Results for sheets that contain oxygen: ionisation energy and layer spacing

The values in this table were calculated, not taken from elsewhere: ionisation energy and layer spacing for 8 sheets that contain oxygen, from LDA runs in CP2K.

| crystal | form | ionisation energy (eV) | layer spacing (Å) |
|---|---|---|---|
| LaBiS2O | 2 layers | 5.39 | 13.742 |
| LaIO | 2 layers | 6.73 | 8.956 |
| Tl2O | 3 layers | 5.03 | 6.222 |
| Si2CO2 | 2 layers | 7.61 | 6.030 |
| PbO | 2 layers | 5.06 | 5.792 |
| SnPbO2 | 4 layers | 3.75 | 4.767 |
| SnO | 4 layers | 4.48 | 4.679 |
| MgH2O2 | 2 layers | 4.41 | 4.451 |

Crystals with a larger layer spacing mostly had a higher ionisation energy as well. LaBiS2O and Si2CO2 did not fit this. The layer spacing of LaBiS2O was larger (13.742 Å against 6.030 Å), but its ionisation energy was lower, 5.39 eV against 7.61 eV. LaBiS2O had the largest layer spacing in the table (13.742 Å), and MgH2O2 had the smallest layer spacing (4.451 Å).